The minimum direct gaps of 11 crystals that contain silver were calculated with mBJ, using VASP 6.6.1, and are collected in the table. Geometries were taken from a prior relaxation with HSE06. The column for mean atomic mass is derived from the formula and does not depend on the calculations.

```
crystal	structure	mean atomic mass (u)	minimum direct gap (eV)
ScAgO2	R-3m	46.21	3.79
Ag2HgSiTe3O	Cm	105.40	1.23
Ag2HgSiTe3Se	Cm	113.27	0.74
GaCd2AgS4	I-42m	66.33	2.28
AlAgO2	R-3m	41.71	4.16
AlAgSe2	R-3m	73.20	2.27
LiAl2AgSe4	I-4	60.58	3.18
AlAgTe2	I-42d	97.51	2.02
Ag2HgSiTe3S	Cm	107.41	0.97
MgAg2SnSe4	I-42m	84.33	0.97
Ag2MoO4	spinel	53.67	3.25
```

Across the table, minimum direct gap and mean atomic mass tend to run in opposite directions: crystals with a larger minimum direct gap mostly have a lower mean atomic mass. Comparing Ag2HgSiTe3O with MgAg2SnSe4 gives a counterexample. The minimum direct gap of Ag2HgSiTe3O (1.23 eV) exceeds that of MgAg2SnSe4 (0.97 eV), while the mean atomic mass of Ag2HgSiTe3O (105.40 u) is higher than that of MgAg2SnSe4 (84.33 u). The minimum direct gap of AlAgO2, 4.16 eV, is the largest minimum direct gap in the set. At the other end lies Ag2HgSiTe3Se, with 0.74 eV. Along Ag2HgSiTe3O 1.23 eV, Ag2HgSiTe3S 0.97 eV, Ag2HgSiTe3Se 0.74 eV, where one element descends its group in the periodic table, every step lowers the minimum direct gap. A mean minimum direct gap of 0.98 eV is found for the 3 crystals that contain silicon, against 2.74 eV for the rest.